The table lists the band gap, ionisation energy and electron affinity of 10 films that contain nitrogen. All values were calculated with revPBE in SIESTA 5.4.2. All calculations start from structures that had been relaxed with PBE.

| crystal | crystal structure | film | band gap (eV) | ionisation energy (eV) | electron affinity (eV) |
|---|---|---|---|---|---|
| Ca3BN3(110) | P4/mmm | 5.1 Å | 1.29 | 2.397 | 1.11 |
| Sc2AlN3(001) | Immm | 9.2 Å | 0.96 | 2.776 | 1.81 |
| YScInN3(11-20) | P3m1 | 10.1 Å | 1.07 | 3.217 | 2.15 |
| Sc4InN5(110) | I4/mmm | 4.6 Å | 1.06 | 3.416 | 2.35 |
| YSc2N3(010) | Immm | 7.0 Å | 0.23 | 2.899 | 2.67 |
| YSc4N5(100) | C2/m | 14.1 Å | 0.31 | 3.298 | 2.99 |
| SiGeN2O(100) | P2_1 | 19.3 Å | 3.01 | 6.617 | 3.61 |
| Al3GaPN3(11-20) | P3m1 | 8.3 Å | 0.75 | 4.394 | 3.64 |
| GaN(10-10) | wurtzite | 13.9 Å | 1.60 | 5.420 | 3.82 |
| B2PN(11-20) | R3m | 5.8 Å | 1.21 | 5.279 | 4.07 |

Of all entries, B2PN(11-20) shows the largest electron affinity (4.07 eV). The smallest electron affinity belongs to Ca3BN3(110) (1.11 eV). Crystals with a larger electron affinity mostly have a higher ionisation energy as well. The tendency has exceptions. Compare B2PN(11-20) with SiGeN2O(100). The electron affinity of B2PN(11-20) is larger, at 4.07 eV versus 3.61 eV. Its ionisation energy, at 5.279 eV versus 6.617 eV, is lower all the same. SiGeN2O(100) and Al3GaPN3(11-20) have nearly the same electron affinity, at 3.61 eV and 3.64 eV. Their ionisation energy differs clearly, at 6.617 eV and 4.394 eV.